For 6 crystals of four elements, the Fermi velocity, mean nearest-neighbour distance and net spin moment per atom were calculated with TPSS, using VASP. The values are given in the table below. The mean atomic mass is determined by the formula alone and does not come from the calculations.

| crystal | mean Fermi velocity (×10⁵ m/s) | mean nearest-neighbour distance (Å) | mean atomic mass (u) | net moment per atom (μB) |
|---|---|---|---|---|
| NbCoNiIr (Pmmm) | 3.300 | 2.63 | 100.69 | 0.18 |
| TaCoNiIr (Pmmm) | 3.237 | 2.62 | 122.70 | 0.19 |
| TiCoNiIr (Pmmm) | 3.225 | 2.60 | 89.43 | 0.28 |
| MnNiPdPt (Pmmm) | 3.564 | 2.65 | 103.78 | 1.23 |
| MnCoPdPt (P4mm) | 2.778 | 2.52 | 103.84 | 1.39 |
| MnFeCoPt (P4mm) | 3.274 | 2.51 | 91.20 | 2.21 |

For most entries, a higher Fermi velocity is accompanied by a larger mean nearest-neighbour distance. This does not hold for MnFeCoPt and TiCoNiIr. The Fermi velocity of MnFeCoPt is higher (3.274 ×10⁵ m/s against 3.225 ×10⁵ m/s), but its mean nearest-neighbour distance is smaller (2.51 Å against 2.60 Å). Of the crystals listed, MnNiPdPt has the highest Fermi velocity, at 3.564 ×10⁵ m/s, and MnCoPdPt the lowest, at 2.778 ×10⁵ m/s.